## Computed distance to the site's neighbours and maximum gap near the Fermi level: point defects in crystals that contain selenium

Below are distance to the site's neighbours and maximum gap near the Fermi level of 9 point defects in crystals that contain selenium. All values were calculated with rVV10 in the unnamed code.

```
crystal	crystal structure	defect	mean distance to neighbours (Å)	max. gap near the Fermi level (eV)
Bi2Se3	R-3m	I-doped, cell of 35 atoms	3.239	0.233
Ge4Se3S	Pm	16.7% Cl	2.942	0.363
Sn2SeS	Pmn2_1	Cl-doped, cell of 32 atoms	2.961	0.570
SnPbTeSe	R3m	Sb-doped, cell of 28 atoms	3.093	0.288
Al4Se3S	P3m1	Ge-doped, cell of 32 atoms	2.573	0.607
GeSnSe2	Pmn2_1	As-doped, cell of 32 atoms	2.617	0.524
WMo3Te4Se4	P3m1	Sb-doped, cell of 36 atoms	2.812	0.347
MoSe2	P6_3/mmc	Sc-doped, cell of 24 atoms	2.643	0.412
Mo4Te3Se4S	Pm	Sb-doped, cell of 24 atoms	2.826	0.387
```

Crystals with a larger maximum gap near the Fermi level mostly have a smaller distance to the site's neighbours. An exception: Cl-doped Sn2SeS has a larger maximum gap near the Fermi level than Sb-doped WMo3Te4Se4 (0.570 eV against 0.347 eV), while its distance to the site's neighbours is larger (2.961 Å against 2.812 Å). Averaged over the 4 crystals that contain sulfur, the maximum gap near the Fermi level is 0.482 eV. The remaining crystals average 0.361 eV.